Crystals with the Heusler structure, calculated maximum zone-centre phonon frequency without LO shift, minimum optical phonon frequency and lattice parameter a

Below are maximum zone-centre phonon frequency without LO shift, minimum optical phonon frequency and lattice parameter a for 11 crystals with the Heusler structure. These are calculated values, obtained with SevenNet-0 in SevenNet.

```
crystal  max. phonon at Γ, no LO shift (cm⁻¹)  min. optical phonon at Γ (cm⁻¹)  a (Å)
RbTl2Bi                                    75                               44   8.28
KTl2Bi                                     97                               45   8.17
NaTl2Bi                                    73                               37   7.96
LiSc2Ru                                   341                               51   6.55
GaPt2W                                    135                              -39   6.35
ScZn2Ru                                   196                              -34   6.30
NbIrRu2                                   142                               97   6.20
MnRh2Ge                                   215                               74   6.09
NbAlFe2                                   304                              153   5.92
AlFe2Mo                                   314                              123   5.85
MnNi2Ge                                   214                              111   5.80
```

Where the lattice parameter a is larger, the minimum optical phonon frequency is mostly lower. Compare RbTl2Bi with GaPt2W. The lattice parameter a is 8.28 Å for RbTl2Bi and 6.35 Å for GaPt2W. The minimum optical phonon frequency is 44 cm⁻¹ for RbTl2Bi and -39 cm⁻¹ for GaPt2W, so RbTl2Bi has the higher minimum optical phonon frequency despite its larger lattice parameter a.

For RbTl2Bi the lattice parameter a is 8.28 Å, the largest value here. For MnNi2Ge it is 5.80 Å, the smallest value. The 3 crystals that contain bismuth have a mean lattice parameter a of 8.14 Å. The others have a mean of 6.13 Å. The table lists phonon frequencies. A negative entry marks an imaginary frequency. Such a frequency shows that the structure is not stable in this form.